We calculated the effective electron masses of 16 crystals that contain silicon with GLLB-SC, using GPAW 26.7.0, and list them in the following table. Lattice parameters and atomic positions were fixed at the values from an HSE06 relaxation. Mean atomic masses follow directly from the formulas and are not calculation results.

| crystal | electron mass (mₑ) | mean atomic mass (u) |
|---|---|---|
| Cd2Si2SbAs3 (C2) | 0.066 | 78.44 |
| Ca2SiSnP4 (I-4) | 1.232 | 43.86 |
| SiC (P6_3mc) | 0.359 | 20.05 |
| CdSiSb2 (I-42d) | 0.038 | 96.00 |
| SiO2 (I-42d) | 0.601 | 20.03 |
| CdSiAs2 (I-42d) | 0.073 | 72.58 |
| Ga2SiSe (I-42d) | 0.198 | 61.63 |
| Ga4Si2SeS (I-4) | 0.288 | 55.76 |
| Si3Sn3N8 (C2) | 0.280 | 39.46 |
| SiO2 (P6_3/mmc) | 0.624 | 20.03 |
| SiC (zinc blende) | 0.302 | 20.05 |
| Si3Sn3N8 (Imm2) | 0.262 | 39.46 |
| Cd2SiSnP4 (I-4) | 0.140 | 61.94 |
| SiO2 (C222_1) | 0.604 | 20.03 |
| Mg2SiSnAs4 (I-4) | 0.146 | 61.89 |
| Hf3Si3N8 (C2) | 0.726 | 52.27 |

A larger effective electron mass mostly goes with a lower mean atomic mass, though not in every case. The trend does not hold for Hf3Si3N8 and SiC (zinc blende), among others: Hf3Si3N8 has the larger effective electron mass of the two (0.726 mₑ against 0.302 mₑ) but a higher mean atomic mass (52.27 u against 20.05 u). The same kind of exception is seen for Ca2SiSnP4 relative to SiO2 (I-42d). The effective electron mass of Ca2SiSnP4 is larger at 1.232 mₑ versus 0.601 mₑ, yet its mean atomic mass of 43.86 u is higher than the 20.03 u found for SiO2 (I-42d).